The table gives volume per atom, density of states near the Fermi level and formation energy of 11 crystals of three elements. These are calculated values, obtained with LDA in VASP. The calculations do not give the mean atomic mass. The formula fixes it.

| crystal | structure | volume per atom (Å³) | DOS within 0.2 eV of the Fermi level (states/eV per atom) | mean atomic mass (u) | formation energy (eV/atom) |
|---|---|---|---|---|---|
| ZrTi2C3 | I4/mmm | 10.758 | 0.14 | 37.2 | -0.8381 |
| MnAlNi2 | Heusler | 11.233 | 0.74 | 49.8 | -0.3162 |
| TaNiGe | P6_3mc | 13.901 | 0.49 | 104.1 | -0.4141 |
| ZrTi3Si4 | Pmmm | 14.695 | 0.56 | 43.4 | -0.6054 |
| In2CO | P-6m2 | 14.942 | 0.12 | 64.4 | -0.2040 |
| TiZnAu6 | P4/mmm | 16.211 | 0.93 | 161.9 | -0.1481 |
| Ni3Sn2Sb2 | C2/m | 17.368 | 0.40 | 93.9 | -0.2543 |
| CoAuSn2 | P-3m1 | 18.515 | 0.54 | 123.3 | -0.2283 |
| InPtPb | Imma | 21.540 | 0.27 | 172.4 | -0.2427 |
| LaLu3B | Pm-3m | 24.090 | 1.17 | 134.9 | 0.0362 |
| Hg2AsCl | R3m | 28.541 | 0.17 | 127.9 | -0.1738 |

- The volume per atom ranges from 10.758 Å³ for ZrTi2C3 to 28.541 Å³ for Hg2AsCl.
- Sorting by mean atomic mass roughly sorts by volume per atom too. A higher mean atomic mass mostly means a larger volume per atom.
- An exception: TaNiGe has a higher mean atomic mass than In2CO (104.1 u, 64.4 u), but a smaller volume per atom (13.901 Å³, 14.942 Å³).
- Grouped by whether they contain titanium: mean volume per atom is 13.888 Å³ for the 3 that do and 18.766 Å³ for those that do not.